The table lists the density of states near the Fermi level and maximum atomic spin moment of 20 point defects in crystals that contain cobalt, calculated with PBE in VASP. All structures were first relaxed using PBEsol.

| crystal | crystal structure | defect | DOS within 0.4 eV of the Fermi level (states/eV per atom) | max. spin moment of an atom (μB) |
|---|---|---|---|---|
| CoNiPd2 | Pmm2 | 25% Fe | 1.13 | 3.0 |
| NbFeCo3Cu3 | P-4m2 | 16.7% Zn | 0.89 | 2.8 |
| MnGaCo2 | Heusler | Ti-doped, cell of 32 atoms | 0.55 | 2.7 |
| FeCoNi | I4mm | Pt-doped, cell of 27 atoms | 1.07 | 2.6 |
| CoRh | WC type | 12.5% Ni, +2% biaxial strain in the (0001) plane | 1.24 | 1.9 |
| Co3Ni3Pt2 | Pmmm | 16.7% Pd | 1.21 | 1.8 |
| La2Co3 | Cmce | 16.7% Fe | 1.07 | 1.8 |
| Co2Cu | P2/m | 25% Pd | 1.13 | 1.7 |
| Co2NiCu | Pmm2 | 25% Pt | 1.10 | 1.7 |
| Co | fcc | Ni-doped, cell of 27 atoms | 1.11 | 1.6 |
| Co4Cu3 | P3m1 | 12.5% Ni | 0.77 | 1.6 |
| CoSbS | Pmn2_1 | Mn-doped, cell of 24 atoms | 0.32 | 1.5 |
| Al2Co3Ir3 | P-6m2 | 16.7% Ni | 1.20 | 1.2 |
| TiTaCo8Cu2 | R3m | 12.5% Au | 1.12 | 1.1 |
| FeCoB2 | Pmn2_1 | 12.5% Al | 0.55 | 1.1 |
| NbCo4W | F-43m | V-doped, cell of 24 atoms | 1.59 | 0.7 |
| Al3CoCu2 | P4/mmm | Cu vacancy, cell of 23 atoms | 0.30 | 0.6 |
| Al3CoNiIr | P4mm | Ni vacancy, cell of 23 atoms | 0.37 | 0.5 |
| Zn11Co2 | I-43m | Zn vacancy (site 2 of 3), cell of 25 atoms | 0.48 | 0.4 |
| TiNbCo4 | F-43m | Ti vacancy, cell of 23 atoms | 1.42 | 0.1 |

No consistent trend connects the maximum atomic spin moment with the density of states near the Fermi level in the table. At 1.59 states/eV per atom, the density of states near the Fermi level of V-doped NbCo4W is the highest in the table. That of the Cu vacancy in Al3CoCu2, 0.30 states/eV per atom, is the lowest.